**Calculated minimum optical phonon frequency, volume per atom and Debye temperature for crystals that contain oxygen**

Calculations with PET-OMat-S in UPET were carried out for 13 crystals that contain oxygen, and the resulting minimum optical phonon frequency, volume per atom and Debye temperature are collected in the table. The mean atomic mass in the table is not a result of the calculations but follows directly from the formula.

| crystal | structure | min. optical phonon at Γ (cm⁻¹) | volume per atom (Å³) | elastic Debye temperature (K) | mean atomic mass (u) |
|---|---|---|---|---|---|
| Ta2O5 | C2/m | 91.35 | 18.64 | 268 | 63 |
| NbFePb2O6 | Pmm2 | 35.36 | 14.53 | 243 | 66 |
| MnZn3Cd2O6 | P3m1 | 36.49 | 14.18 | 328 | 48 |
| ReMoO6 | P4/mbm | -119.36 | 13.73 | 617 | 47 |
| TiTaNb2O8 | Cm | 102.18 | 13.63 | 430 | 45 |
| TiWO5 | Pmn2_1 | 29.64 | 13.57 | 462 | 45 |
| Ag2WSnO6 | R-3 | 65.63 | 12.49 | 420 | 61 |
| Zr2NbVO8 | Cmm2 | 51.33 | 12.38 | 559 | 38 |
| SrCaRu2O6 | Fm-3m | -233.77 | 12.26 | 446 | 43 |
| MgSc4NiO8 | F-43m | 116.67 | 12.24 | 595 | 28 |
| MgAlInO4 | R3m | 117.69 | 11.53 | 556 | 33 |
| Ce2AlFeO6 | P4/mmm | 53.29 | 11.37 | 536 | 46 |
| Mn2SiO4 | spinel | 103.09 | 10.86 | 622 | 29 |

A higher Debye temperature mostly goes together with a lower mean atomic mass in this table. Exceptions exist, such as ReMoO6 compared with SrCaRu2O6. The Debye temperature of ReMoO6 (617 K) is higher than that of SrCaRu2O6 (446 K), but its mean atomic mass (47 u) is higher than 43 u.

Negative values in the phonon table are used to denote imaginary frequencies, and an imaginary frequency indicates that the structure is not stable in this form.